This table gives the minimum direct gaps of 12 crystals that contain hafnium. The figures were calculated, using r2SCAN+rVV10 within VASP. The crystal structures had been relaxed beforehand with a different method, PBE+D3(BJ). The mean atomic mass in the table is not a calculated result. It follows directly from the chemical formula.

| crystal | structure | minimum direct gap (eV) | mean atomic mass (u) |
|---|---|---|---|
| Hf3SnO8 | P-3m1 | 2.8 | 65.2 |
| ZrHf2Se4S2 | Cm | 0.9 | 92.0 |
| HfS3 | P2_1/m | 1.5 | 68.7 |
| HfNCl | Pmmn | 2.6 | 76.0 |
| Hf2Se3S | P3m1 | 1.6 | 104.3 |
| ZrHfS4 | P-3m1 | 1.7 | 66.3 |
| HfS2 | CdI2 type | 2.1 | 80.9 |
| ZrHfSe2S2 | P3m1 | 1.5 | 82.0 |
| ZrHfO4 | P-3m1 | 4.9 | 55.6 |
| ZrHfSe4 | C2/m | 0.4 | 97.6 |
| HfTiSn3Se5S5 | P3m1 | 0.3 | 75.8 |
| HfSnO4 | P-3m1 | 2.9 | 60.2 |

Of the crystals listed, ZrHfO4 has the largest minimum direct gap (4.9 eV) and HfTiSn3Se5S5 the smallest (0.3 eV). The minimum direct gap and the mean atomic mass tend to move in opposite directions: a larger minimum direct gap mostly goes with a lower mean atomic mass. One case running against this is Hf2Se3S, whose minimum direct gap (1.6 eV) exceeds that of HfTiSn3Se5S5 (0.3 eV) while its mean atomic mass (104.3 u) is higher than that of HfTiSn3Se5S5 (75.8 u). The 3 crystals that contain oxygen have a mean minimum direct gap of 3.5 eV, the others a mean of 1.4 eV.